The distance to the site's neighbours and change in volume per atom shown for these 10 tin-doped crystals are calculated values, obtained with PET-MAD-S 1.6 in UPET.

| crystal | crystal structure | defect | mean distance to neighbours (Å) | change in volume (%) |
|---|---|---|---|---|
| Pb3SeS2 | P-3m1 | Sn-doped, cell of 36 atoms | 2.99 | −0.300 |
| Ag3Hg | Cu3Au type | Sn-doped, cell of 32 atoms | 2.97 | 0.381 |
| Mg3Sb2 | P-3m1 | Sn-doped, cell of 30 atoms | 2.91 | 0.153 |
| In2SbAs | P-4m2 | Sn-doped, cell of 32 atoms | 2.74 | 0.412 |
| AlInSbAs | R3m | Sn-doped, cell of 28 atoms | 2.70 | 0.262 |
| Al2SbAs | P-4m2 | Sn-doped, cell of 32 atoms | 2.64 | 1.628 |
| Ga4InAs5 | R3m | Sn-doped, cell of 30 atoms | 2.62 | 2.178 |
| Ge | diamond | Sn-doped, cell of 32 atoms | 2.60 | 1.592 |
| GaInAsP | C222 | Sn-doped, −2.4% biaxial strain in the (110) plane, cell of 32 atoms | 2.57 | 1.146 |
| SiC | Imm2 | Sn-doped, cell of 30 atoms | 2.31 | 6.658 |

No other crystal in the table reaches the distance to the site's neighbours of Sn-doped Pb3SeS2, 2.99 Å, and none falls below that of Sn-doped SiC, 2.31 Å. Crystals with a larger change in volume per atom tend to have a smaller distance to the site's neighbours. The rule does not hold for every pair. Sn-doped Al2SbAs has a larger change in volume per atom than Sn-doped GaInAsP (1.628 % against 1.146 %), yet a larger distance to the site's neighbours (2.64 Å against 2.57 Å).